Computed distance to the site's neighbours and change in volume per atom of point defects in crystals that contain iron

Using the chgnet package and CHGNet 0.3.0, we determined the distance to the site's neighbours and change in volume per atom of 6 point defects in crystals that contain iron. The table summarizes these results.

```
crystal,crystal structure,defect,mean distance to neighbours (Å),change in volume (%)
MnIn2FeO6,P-6m2,16.7% Cl,2.8546,19.589
FeNi3,Cu3Au type,"Ta-doped, cell of 32 atoms",2.5483,1.792
FeCoB2,Amm2,"25% Ni, +2% biaxial strain in the (100) plane",2.1624,0.269
FeCo,P-3m1,"5.56% Ni, +1.5% biaxial strain in the (0001) plane",2.4903,0.112
FeGe,P6/mmm,11.1% Si,2.4704,-1.098
FeH4Cl2O2,C2/m,25% N,1.0238,-1.942
```

Among these crystals, the change in volume per atom was largest for MnIn2FeO6 with 16.7% Cl, with 19.589 %, and smallest for FeH4Cl2O2 with 25% N, with -1.942 %. The change in volume per atom tended to rise with the distance to the site's neighbours. One deviation concerned FeCo with 5.56% Ni and FeCoB2 with 25% Ni. Although FeCo with 5.56% Ni had the larger distance to the site's neighbours, with 2.4903 Å against 2.1624 Å, its change in volume per atom (0.112 %) was smaller than that of FeCoB2 with 25% Ni (0.269 %).